**Computed mean nearest-neighbour distance, ionisation energy and in-plane Young's modulus, sheets that contain tungsten**

Below are the mean nearest-neighbour distance, ionisation energy and in-plane Young's modulus for 7 sheets that contain tungsten. All values are my own calculations, done with PBE in GPAW.

| crystal | mean nearest-neighbour distance (Å) | ionisation energy (eV) | in-plane Young's modulus (N/m) |
|---|---|---|---|
| WO2 | 2.05 | 6.345 | 234 |
| WSeS | 2.47 | 5.360 | 127 |
| WSe2 | 2.55 | 5.100 | 116 |
| WTeS | 2.54 | 4.916 | 111 |
| W3Te2Se4 | 2.59 | 4.877 | 104 |
| WTeSe | 2.62 | 4.824 | 102 |
| WTe2 | 2.74 | 4.700 | 87 |

WTe2 has the largest mean nearest-neighbour distance in the table, 2.74 Å, and WO2 has the smallest mean nearest-neighbour distance, 2.05 Å. On the whole, the in-plane Young's modulus is lower where the mean nearest-neighbour distance is larger. I note WSe2 against WTeS as an exception: the mean nearest-neighbour distance is 2.55 Å vs. 2.54 Å, so the mean nearest-neighbour distance of WSe2 is larger, while its in-plane Young's modulus, 116 N/m, is higher than the 111 N/m I get for WTeS.